Crystals of two elements: minimum direct gaps

Calculations with PBEsol in Elk 10.4.9 give the minimum direct gaps of the 9 crystals of two elements shown in the table. Before these calculations, the structures were relaxed with PBE. Unlike the other quantities, the mean atomic mass is taken from the formula rather than calculated.

| crystal | structure | minimum direct gap (eV) | mean atomic mass (u) |
|---|---|---|---|
| NaCl | rock salt | 4.82 | 29 |
| HfO2 | P4_2/nmc | 4.64 | 70 |
| CaO | rock salt | 3.94 | 28 |
| CdF2 | fluorite | 3.29 | 50 |
| CaS | rock salt | 3.08 | 36 |
| CaSe | rock salt | 2.91 | 60 |
| CaTe | rock salt | 2.58 | 84 |
| BaTe | rock salt | 1.95 | 132 |
| TiO2 | rutile | 1.80 | 27 |

The minimum direct gap ranges from 1.80 eV for TiO2 to 4.82 eV for NaCl. Minimum direct gap and mean atomic mass are not clearly related in these crystals. The minimum direct gap decreases steadily down the group: CaO 3.94 eV, CaS 3.08 eV, CaSe 2.91 eV, CaTe 2.58 eV.